Table of minimum direct gaps for crystals that contain bromine

Using CP2K, the minimum direct gaps of the 9 crystals that contain bromine collected in this table were computed with PBE. The geometries used here come from an earlier relaxation with PBEsol. Unlike the other columns, the mean atomic mass comes from the formula alone, not from the calculations.

| crystal | structure | mean atomic mass (u) | minimum direct gap (eV) |
|---|---|---|---|
| In4BrCl3 | P4/mmm | 80.69 | 0.829 |
| NaSr2BrO6 | Fm-3m | 37.41 | 0.858 |
| Cs2TiBr2Cl4 | Imm2 | 68.37 | 1.681 |
| Li4BrCl3 | P4/mmm | 26.75 | 3.951 |
| K3IBr2 | I4/mmm | 67.33 | 4.069 |
| CsCaBr3 | P6_3/mmc | 82.54 | 4.276 |
| Rb6BrCl5 | Cmmm | 64.16 | 4.585 |
| CsSrBr3 | Pnma | 92.05 | 4.701 |
| SrBrF | P4/nmm | 62.17 | 5.271 |

- The smallest minimum direct gap is found for In4BrCl3 (0.829 eV), the largest minimum direct gap for SrBrF (5.271 eV).
- Here the mean atomic mass and the minimum direct gap appear to be largely unrelated.
- The crystals Cs2TiBr2Cl4 and K3IBr2 have almost the same mean atomic mass, 68.37 u and 67.33 u, but clearly different values of minimum direct gap, 1.681 eV and 4.069 eV.